The table below collects the calculated density and volume per atom of 16 crystals of space group Cm, obtained with PET-OMAD-S+D3(BJ) in UPET 0.3.1. The mean atomic mass in the table is not a result of the calculations but follows from the formula.

```
crystal,mean atomic mass (u),density (g/cm³),volume per atom (Å³)
Al3GaB2N6,21,4.020,8.8
Sc2AlGaB2N6,24,4.113,9.8
Sc2AlGaN4,30,5.113,9.9
Mg2Al3InO8,27,4.288,10.3
YSc2AlN4,33,4.924,11.0
ScAl4GaIn2N8,35,4.875,12.0
Ga2InN3,49,6.574,12.5
ScAlIn2N4,45,5.490,13.5
WMo2S6,63,6.447,16.3
W2SeS3,90,8.807,17.1
Mo2TeS3,69,6.389,18.0
BiSb3Se2S4,86,6.063,23.6
Cd6SeS5,76,5.153,24.5
Sb4Te3Se2S,106,6.580,26.7
Bi2Sb2Te3Se3,128,7.572,28.1
AlGaInSb3,96,5.402,29.6
```

Where the volume per atom is larger, the mean atomic mass is usually higher too. For Cd6SeS5, the volume per atom of 24.5 Å³ exceeds the 17.1 Å³ of W2SeS3, yet its mean atomic mass is lower, 76 u against 90 u, contrary to the trend.